VASP calculations at the PBEsol level gave the minimum direct gap, density and volume per atom of 8 crystals of four elements shown in the table.

```
crystal	minimum direct gap (eV)	density (g/cm³)	volume per atom (Å³)
LaYTa2O8 (C2)	4.036	7.8	12.8
ZrHf2TiO8 (Cm)	3.120	6.5	13.3
HfTi2GeO8 (Pmmm)	1.282	6.1	10.7
Mg2Zn3CdO6 (R3)	1.187	5.0	12.5
Y2AlGaP4 (Cm)	1.054	3.3	25.2
Al2GaSb2As (I-4m2)	0.362	4.6	26.8
Ca6TeCN2 (P4/mmm)	0.278	3.3	20.4
HfWSi2O8 (Imm2)	0.230	7.7	9.8
```

- A larger volume per atom usually goes together with a lower density in this table.
- LaYTa2O8 has a larger volume per atom than HfTi2GeO8 (12.8 Å³ against 10.7 Å³), but its density is higher (7.8 g/cm³ against 6.1 g/cm³).
- Although LaYTa2O8 has the larger volume per atom, it is denser than HfTi2GeO8. This is because the mean atomic mass of LaYTa2O8 is 59.81 u, compared with 39.57 u for HfTi2GeO8, and density is mean atomic mass divided by volume per atom.
- Of all crystals in the table, Al2GaSb2As has the largest volume per atom, at 26.8 Å³. HfWSi2O8 has the smallest, at 9.8 Å³.